## Point defects in crystals that contain scandium: maximum gap near the Fermi level and maximum atomic spin moment

The following table collects calculated values of the maximum gap near the Fermi level and maximum atomic spin moment for 9 point defects in crystals that contain scandium. Each value was obtained with r2SCAN, as implemented in the unnamed code. Before these calculations, all structures were relaxed with PBEsol.

\begin{tabular}{lrrrr}
\hline
crystal & crystal structure & defect & max. gap near the Fermi level (eV) & max. spin moment of an atom (μB) \\
\hline
ScZnAlO4 & R3m & Zn vacancy, cell of 27 atoms & 4.0 & 0.447 \\
ScFeBi2O6 & R3 & Fe-on-Bi antisite (site 2 of 2), cell of 30 atoms & 1.4 & 3.900 \\
ScIn2Cu3O6 & C2/m & In vacancy, cell of 35 atoms & 1.6 & 0.286 \\
LaScO3 & Pnma & La vacancy, cell of 39 atoms & 4.4 & 0.432 \\
ScFeO3 & R32 & Sc vacancy, cell of 39 atoms & 0.9 & 3.799 \\
Ba2ScNbO6 & Fm-3m & Sr-doped, cell of 40 atoms & 3.0 & 0.178 \\
YSc2InO6 & R3 & Sc interstitial, cell of 41 atoms & 1.7 & 0.146 \\
Sc2TiSiO7 & Cm & Cu interstitial, cell of 34 atoms & 2.2 & 0.345 \\
Sc2Zn2GaInO8 & Cm & Sc vacancy (site 2 of 2), cell of 27 atoms & 2.1 & 0.378 \\
\hline
\end{tabular}

The maximum gap near the Fermi level ranges from 0.9 eV for the Sc vacancy in ScFeO3 to 4.4 eV for the La vacancy in LaScO3. There is no discernible relation between the maximum atomic spin moment and the maximum gap near the Fermi level in these data.